### Calculated effective electron mass, lattice parameter a and band gap for crystals of space group P-4m2

Calculated quantities: effective electron mass, lattice parameter a and band gap. Set: 7 crystals of space group P-4m2. Method: rev-vdW-DF2. Program: VASP 6.6.1.

| crystal | electron mass (mₑ) | a (Å) | band gap (eV) |
|---|---|---|---|
| HfGeO4 | 0.2 | 3.4397 | 1.0 |
| Zr3HfO8 | 0.9 | 3.5977 | 4.1 |
| MgZnCl4 | 0.4 | 3.7738 | 4.0 |
| Zn2TeS | 0.1 | 4.0961 | 0.8 |
| Mg2TeS | 0.2 | 4.3035 | 1.6 |
| Cd2TeS | 0.1 | 4.4138 | 0.4 |
| Ca2SO | 0.5 | 4.5849 | 2.3 |

Crystals with a larger band gap mostly have a larger effective electron mass as well. Compare MgZnCl4 (band gap 4.0 eV, effective electron mass 0.4 mₑ) with Ca2SO (band gap 2.3 eV, effective electron mass 0.5 mₑ). Here the crystal with the larger band gap has the smaller effective electron mass. Mean effective electron mass: 0.1 mₑ for the 3 crystals that contain tellurium, 0.5 mₑ for the remaining crystals.